**Summary of ionisation energy and band gap for films with (010) faces**

The following table contains calculated values of the ionisation energy and band gap for 9 films with (010) faces. The calculations were performed in the unnamed plane-wave code with r2SCAN.

```
crystal         crystal structure    film  ionisation energy (eV)  band gap (eV)
Ba3IrO6(010)                 C2/m  12.0 Å                   3.895            0.5
BaH2(010)                    Pnma  10.3 Å                   3.958            3.2
NaHO(010)                  P2_1/m  15.2 Å                   4.205            3.1
K4HfCS6(010)                 Imm2  11.3 Å                   5.085            2.1
SrAgBiSe3(010)             P2_1/m   8.4 Å                   5.366            1.6
LaSbO4(010)                  Pbcn  12.9 Å                   5.474            3.5
SrSO3(010)                 P2_1/m   7.9 Å                   5.877            4.5
CsCN(010)                    Amm2  11.5 Å                   6.008            4.9
LaTaO4(010)                  C2/c  11.4 Å                   7.126            4.5
```

The ionisation energy ranges from 3.895 eV for Ba3IrO6(010) to 7.126 eV for LaTaO4(010). The data indicate that ionisation energy and band gap tend to increase together. A higher ionisation energy is mostly accompanied by a larger band gap. This does not hold for SrAgBiSe3(010) and BaH2(010). The ionisation energy is 5.366 eV for SrAgBiSe3(010) and 3.958 eV for BaH2(010), whereas the band gap is 1.6 eV for SrAgBiSe3(010) and 3.2 eV for BaH2(010), so that the band gap of SrAgBiSe3(010) is smaller. Despite closely similar values of ionisation energy (3.895 eV for Ba3IrO6(010), 3.958 eV for BaH2(010)), the band gap is 0.5 eV for Ba3IrO6(010) and 3.2 eV for BaH2(010).